### Computed surface energy and mean nearest-neighbour distance of films with (100) faces that contain silicon

Each row is one of 8 films with (100) faces that contain silicon. The columns hold surface energy and mean nearest-neighbour distance. The values come from PBE calculations run in the unnamed code.

```
crystal         crystal structure    film  surface energy (J/m²)  mean nearest-neighbour distance (Å)
TiSi(100)                    Pnma   6.5 Å                    2.3                                 2.45
CoIrSi2(100)                 P2_1   9.2 Å                    2.1                                 2.32
WMoSi2Ge2(100)               Cmmm   9.3 Å                    1.9                                 2.56
ZrHfSi2(100)               P2_1/m  10.6 Å                    1.8                                 2.62
PdPt5Si3(100)                  C2  18.4 Å                    1.3                                 2.45
NiRu2Si6(100)                Immm   3.9 Å                    1.2                                 2.33
Si4Ge4SnC(100)               Imm2   3.8 Å                    0.7                                 2.27
SiGe2Pb(100)               Pmn2_1   6.3 Å                    0.5                                 2.51
```

The mean nearest-neighbour distance ranges from 2.27 Å for Si4Ge4SnC(100) to 2.62 Å for ZrHfSi2(100). The surface energy does not follow the mean nearest-neighbour distance in any clear way here. Compare CoIrSi2(100) with NiRu2Si6(100). Their mean nearest-neighbour distances nearly match, at 2.32 Å and 2.33 Å. Their surface energies do not, at 2.1 J/m² and 1.2 J/m².